Computed minimum direct gap and formation energy for a set of crystals of four elements

We calculated the minimum direct gap and formation energy of 9 crystals of four elements with PBEsol, using GPAW 26.7.0, and the results are collected in the following table.

```
crystal,minimum direct gap (eV),formation energy (eV/atom)
Pb3TeSeS (I4mm),0.298,-0.44
MgZn4Cd3O8 (P3m1),0.318,-1.41
In2Au2S3O3 (C2),0.876,-0.52
Ag2GePbSe4 (I-4),0.961,-0.17
Cs2AlInH6 (Fm-3m),1.108,-0.13
Ba2CeSnO6 (P4/mmm),2.337,-2.74
Zr2HfTiO8 (Amm2),2.880,-3.37
Ba2SrZr3O9 (Cmmm),3.389,-3.37
ZrHf2GeO8 (I-42m),4.327,-3.10
```

Among the crystals considered, ZrHf2GeO8 has the largest minimum direct gap (4.327 eV) and Pb3TeSeS the smallest (0.298 eV). Crystals with a larger minimum direct gap tend to have a lower formation energy. An exception is Cs2AlInH6: its minimum direct gap (1.108 eV) is larger than that of MgZn4Cd3O8 (0.318 eV), yet its formation energy (-0.13 eV/atom) is higher than that of MgZn4Cd3O8 (-1.41 eV/atom). The mean minimum direct gap is 3.532 eV for the 3 crystals that contain zirconium and 0.983 eV for the rest of the set.